# A table of density, volume per atom and band gap for crystals that contain oxygen

We begin with a table of 7 crystals that contain oxygen and their density, volume per atom and band gap. The values come from calculations with r2SCAN, carried out in GPAW 26.7.0. We should keep in mind that the mean atomic mass is taken from the formula. It is not a calculated result.

```
crystal           mean atomic mass (u)  density (g/cm³)  volume per atom (Å³)  band gap (eV)
CaSO4 (Cmcm)                     22.69            2.955                12.752          6.970
Y3NbO7 (Cmmm)                    42.87            5.329                13.359          3.218
CaZnO2 (P-6m2)                   34.36            4.091                13.947          1.264
MgZn2SnO4 (C2/m)                 42.22            5.964                11.756          1.098
ZnCdO2 (P-4m2)                   52.45            6.292                13.841          0.341
CuAuO2 (R-3m)                    73.13            8.412                14.435          0.000
InCu3O2 (Pmma)                   56.24            6.045                15.451          0.000
```

Among the crystals in the table, CuAuO2 has the highest density (8.412 g/cm³), and CaSO4 has the lowest density (2.955 g/cm³). There is a tendency in the table for the mean atomic mass to be higher where the density is higher.

We should not read too much into this tendency. For MgZn2SnO4 the density is 5.964 g/cm³ and for Y3NbO7 it is 5.329 g/cm³, so MgZn2SnO4 has the higher density. Its mean atomic mass, however, is lower, at 42.22 u against 42.87 u. Although the atoms of Y3NbO7 are heavier, it is the less dense of the two. They take up more room, 13.359 Å³ per atom against 11.756 Å³ for MgZn2SnO4, and since density is the mean atomic mass divided by the volume per atom, this explains the difference.